For 16 films that contain antimony, the table gives the surface energy and band gap as calculated with PBEsol in GPAW.

\begin{tabular}{lrrrr}
\hline
crystal & crystal structure & film & surface energy (J/m²) & band gap (eV) \\
\hline
InAuSb2(11-20) & P3m1 & 8.6 Å & 0.20 & 0.000 \\
Na3Sb(0001) & P6\_3/mmc & 4.7 Å & 0.30 & 0.618 \\
SnSb(100) & I-4m2 & 6.0 Å & 0.34 & 0.000 \\
NaZnSb(100) & P4/nmm & 4.4 Å & 0.41 & 0.400 \\
GaIn4Sb5(100) & Imm2 & 9.1 Å & 0.46 & 0.669 \\
Al2GaSb2As(100) & Imm2 & 4.2 Å & 0.53 & 1.452 \\
AlGa3Sb4(11-20) & P3m1 & 6.5 Å & 0.53 & 0.450 \\
Ga5Sb4As(010) & Cm & 8.5 Å & 0.55 & 0.642 \\
AlGa2SbAs2(100) & Imm2 & 4.1 Å & 0.56 & 1.029 \\
Ga3Sb2As(100) & I-4m2 & 6.3 Å & 0.61 & 0.000 \\
Al4GaSb5(100) & Imm2 & 8.7 Å & 0.62 & 0.647 \\
Al2SbAs(11-20) & R3m & 8.4 Å & 0.64 & 0.813 \\
WSbP(010) & Cmc2\_1 & 12.1 Å & 1.25 & 0.000 \\
InNi2Sb(100) & Pmn2\_1 & 5.7 Å & 1.31 & 0.000 \\
Mn2Sb(100) & P4/nmm & 3.9 Å & 1.32 & 0.000 \\
TaNbSb2(100) & Imm2 & 3.7 Å & 1.52 & 0.000 \\
\hline
\end{tabular}

The band gap and the surface energy show no clear relation in this table. TaNbSb2(100) has the highest surface energy in the table (1.52 J/m²), and InAuSb2(11-20) has the lowest surface energy (0.20 J/m²).